# Calculated formation energy, Poisson's ratio and volume per atom of crystals of space group P3

All entries in the table come from MACE-MPA-0 calculations in MACE 0.3.16 and give the formation energy, Poisson's ratio and volume per atom of 10 crystals of space group P3.

```
crystal         formation energy (eV/atom)  Poisson's ratio  volume per atom (Å³)
Ba3Zn3AsPTeO14                     −2.1959            0.319                 15.37
LaYBr3Cl3                          −2.2760            0.307                 29.06
Si9SnC2                             0.2027            0.278                 17.55
Tl2SnBiAsS6                        −0.3337            0.312                 27.93
Hf3WMo2N6                          −0.8645            0.416                 11.53
Hf3W2MoN6                          −0.8596            0.421                 11.52
Pd6SiGe2                           −0.5862            0.370                 15.20
Ta2Nb3VN6                          −0.9308            0.357                 11.12
Zr2HfW3N6                          −0.7810            0.393                 11.64
Ta4NbVN6                           −0.9693            0.349                 10.91
```

The Poisson's ratio is highest for Hf3W2MoN6, at 0.421, and lowest for Si9SnC2, at 0.278. Crystals with a larger volume per atom tend to have a lower Poisson's ratio. Hf3WMo2N6 runs against this trend: its volume per atom is larger than that of Ta4NbVN6 (11.53 Å³ against 10.91 Å³), yet its Poisson's ratio is higher (0.416 against 0.349). Averaged over the 3 crystals that contain hafnium, the Poisson's ratio is 0.410, against 0.327 for the rest.